We calculated the mean nearest-neighbour distance and density of 11 crystals of two elements with MEAM, using LAMMPS 22 Jul 2025, and collect the results in the table below. Unlike the other columns, the mean atomic mass does not result from the calculations and is obtained from the formula alone.

```
crystal             mean nearest-neighbour distance (Å)  density (g/cm³)  mean atomic mass (u)
NiCu (CsCl type)                                  2.451             8.95                    61
LiMg2 (R32)                                       3.116             1.40                    19
Zr2Ag (I4/mmm)                                    2.984             7.57                    97
Y3Pd4 (R-3)                                       2.840             8.10                    99
CrNi3 (P-6m2)                                     2.501             8.45                    57
TiAl3 (Cu3Au type)                                2.853             3.26                    32
CaMg (CsCl type)                                  3.404             1.76                    32
VPt3 (I4/mmm)                                     2.729            18.23                   159
Cr5Ni (Cmmm)                                      2.461             7.51                    53
NbC (P6_3/mmc)                                    2.283             7.29                    52
CoPt (CsCl type)                                  2.577            16.01                   127
```

Of all entries, the density is highest for VPt3, at 18.23 g/cm³, and lowest for LiMg2, at 1.40 g/cm³. A higher density is, for most of the crystals, accompanied by a higher mean atomic mass. Comparing NiCu and Y3Pd4 shows a deviation from this behaviour, since NiCu combines a higher density (8.95 g/cm³ against 8.10 g/cm³) with a mean atomic mass that is lower (61 u against 99 u). Y3Pd4 has the heavier atoms, yet it is less dense than NiCu. The reason is the volume per atom, 20.3 Å³ for Y3Pd4 and 11.3 Å³ for NiCu, which rises by more than the mass does, and density is simply the mean atomic mass divided by this volume.